Calculated values only: transverse speed of sound and Young's modulus of 16 crystals of space group R32 that contain oxygen, obtained with the unnamed plane-wave code at the PBEsol level.

| crystal | transverse speed of sound (km/s) | Young's modulus (GPa) |
|---|---|---|
| AlGaO3 | 4.8 | 306.1 |
| AlFeO3 | 4.7 | 267.6 |
| AlInO3 | 3.9 | 233.9 |
| ScGaO3 | 4.1 | 221.1 |
| WTeO6 | 3.8 | 205.8 |
| MgSnO3 | 3.8 | 204.7 |
| YAlO3 | 4.0 | 204.5 |
| GaInO3 | 3.3 | 198.7 |
| YScO3 | 3.9 | 187.4 |
| ScInO3 | 3.5 | 185.4 |
| YGaO3 | 3.3 | 171.6 |
| ZnSnO3 | 2.9 | 151.7 |
| CdSnO3 | 2.6 | 132.5 |
| MnFeC2O6 | 3.2 | 109.5 |
| BaSc2B2O7 | 2.4 | 44.9 |
| Cs12Br5Cl3O2 | 1.3 | 16.6 |

Crystals with a higher Young's modulus mostly have a higher transverse speed of sound as well, though not in every case. Compare WTeO6 with YAlO3. The Young's modulus of WTeO6 is 205.8 GPa, that of YAlO3 204.5 GPa, and yet the transverse speed of sound of WTeO6 (3.8 km/s) is lower than that of YAlO3 (4.0 km/s). A further exception: MgSnO3 has the higher Young's modulus (204.7 GPa against 187.4 GPa for YScO3), but its transverse speed of sound (3.8 km/s) is lower than the 3.9 km/s of YScO3. Between Cs12Br5Cl3O2 (16.6 GPa) and AlGaO3 (306.1 GPa) lies the whole spread of Young's modulus in this table.